This table holds band gap, density and volume per atom of 7 crystals that contain oxygen, each computed with PBEsol using the unnamed plane-wave code.

```
crystal           band gap (eV)  density (g/cm³)  volume per atom (Å³)
Si3CO8 (R3m)               5.09             2.05                  15.2
SrHfAl2O6 (Imm2)           4.05             6.74                  10.3
Zn2As2O7 (C2/m)            2.02             5.01                  11.8
Ca2TiPbO6 (I4/m)           1.66             5.76                  12.4
MoO2 (fluorite)            0.21             7.24                   9.8
Ca2CuO3 (Immm)             0.00             4.35                  12.2
VWO5 (Amm2)                0.00             6.04                  12.4
```

Crystals with a larger volume per atom mostly have a lower density. VWO5 and Zn2As2O7 run against this: VWO5 has the larger volume per atom (12.4 Å³ against 11.8 Å³), yet its density is higher, 6.04 g/cm³ against 5.01 g/cm³. The higher density of VWO5 comes entirely from heavier atoms (45.0 u on average, against 35.7 u for Zn2As2O7). Its volume per atom is larger, which works the other way but not by enough. Si3CO8 has the largest volume per atom (15.2 Å³), MoO2 the smallest (9.8 Å³).